Below are calculated values of the substitution energy and distance to the site's neighbours for 13 point defects in crystals that contain indium. The method throughout was PBEsol, run in the unnamed code.

```
crystal     crystal structure                      defect  substitution energy (eV)  mean distance to neighbours (Å)
La2ScInO6              P2_1/c  Pb-doped, cell of 40 atoms                     2.855                            2.282
Ga2In2AsN3                R3m  Pb-doped, cell of 32 atoms                     1.962                            2.286
GaInSb2                   R3m  Ge-doped, cell of 32 atoms                     0.747                            2.706
LiInSe2              I4_1/amd  Cl-doped, cell of 32 atoms                    -1.151                            2.832
KInP2S7                    C2  Ge-doped, cell of 33 atoms                     0.883                            2.229
Ga5InBAs7                 R3m  Cd-doped, cell of 56 atoms                     0.447                            2.561
InP                 rock salt   S-doped, cell of 32 atoms                    -1.410                            2.761
AlInIr6                P4/mmm  Au-doped, cell of 32 atoms                     0.032                            2.815
InAgS2                  I-42d  Cd-doped, cell of 32 atoms                     0.861                            2.509
InSb              zinc blende  Au-doped, cell of 32 atoms                     0.956                            2.656
GaIn2AsP2                  Cm  Cd-doped, cell of 36 atoms                     0.815                            2.543
In3Ni2                  P-3m1  Pt-doped, cell of 30 atoms                    -0.606                            2.803
In                     I4/mmm  Ga-doped, cell of 32 atoms                     0.136                            3.256
```

The distance to the site's neighbours is largest for Ga-doped In (3.256 Å) and smallest for Ge-doped KInP2S7 (2.229 Å). Distance to the site's neighbours and substitution energy broadly run against each other here: a larger distance to the site's neighbours usually comes with a lower substitution energy. Compare Ga-doped In and S-doped InP. Although Ga-doped In has the larger distance to the site's neighbours (3.256 Å, with 2.761 Å for S-doped InP), its substitution energy is higher, at 0.136 eV against -1.410 eV. Likewise for Pb-doped Ga2In2AsN3 and Ge-doped KInP2S7, where Pb-doped Ga2In2AsN3 has the larger distance to the site's neighbours of the two at 2.286 Å (against 2.229 Å for Ge-doped KInP2S7) but a substitution energy of 1.962 eV, which is higher than the 0.883 eV found for Ge-doped KInP2S7.